Density and volume per atom in crystals that contain scandium, calculated values

This entry gives density and volume per atom for 8 crystals that contain scandium. The values come from vdW-DF3-opt1 calculations in Quantum ESPRESSO 7.5. Mean atomic mass does not depend on the calculations. The formula fixes it.

| crystal | structure | density (g/cm³) | mean atomic mass (u) | volume per atom (Å³) |
|---|---|---|---|---|
| ScGeBiTe4 | I-4m2 | 6.39 | 120 | 31.1 |
| ScGaIn2O6 | P-6m2 | 5.99 | 44 | 12.2 |
| Sc2GeTe4 | I-4m2 | 5.63 | 96 | 28.3 |
| Sc2GeTe | R-3m | 5.34 | 73 | 22.6 |
| Sc2Se3 | Pnma | 5.28 | 65 | 20.6 |
| Sc2GeSe | R-3m | 4.98 | 60 | 20.1 |
| Sc2GeS | R-3m | 4.31 | 49 | 18.7 |
| MgScNO | P4/mmm | 3.93 | 25 | 10.5 |

Ranking by mean atomic mass gives exactly the ranking by volume per atom. The largest volume per atom is that of ScGeBiTe4, at 31.1 Å³. The smallest volume per atom is that of MgScNO, at 10.5 Å³.